## Point defects in crystals that contain bismuth and their distance to the site's neighbours and change in volume per atom

The following table contains calculated distance to the site's neighbours and change in volume per atom for 11 point defects in crystals that contain bismuth. All calculations used PBE and were run in VASP 6.6.1.

```
crystal   crystal structure                      defect  mean distance to neighbours (Å)  change in volume (%)
Bi13O20                 I23  Te-doped, cell of 33 atoms                             2.00                   1.5
K2NbBiO6              Fm-3m   N-doped, cell of 30 atoms                             2.10                   1.3
GaBi            zinc blende  Ti-doped, cell of 32 atoms                             2.79                   0.3
KBi2            cubic Laves  Ge-doped, cell of 24 atoms                             3.27                  −1.1
BiSbO4                 C2/c                    16.7% Pb                             2.30                   1.0
Ga5Bi3P2               Imm2                      20% Si                             2.72                   0.7
NaBi                 P4/mmm                    6.25% Ge                             3.42                  −0.5
BiSb                 P2_1/m                    12.5% Pb                             3.27                  −0.9
PtBi2                  P31m  Pd-doped, cell of 27 atoms                             2.89                  −0.3
Bi2SeO2              I4/mmm  Sb-doped, cell of 25 atoms                             3.62                   2.5
CaBi2O4                Imma  Si-doped, cell of 28 atoms                             1.70                  −4.8
```

The values of change in volume per atom span the interval between −4.8 %, for Si-doped CaBi2O4, and 2.5 %, for Sb-doped Bi2SeO2. We find no consistent trend linking the change in volume per atom to the distance to the site's neighbours among the entries listed.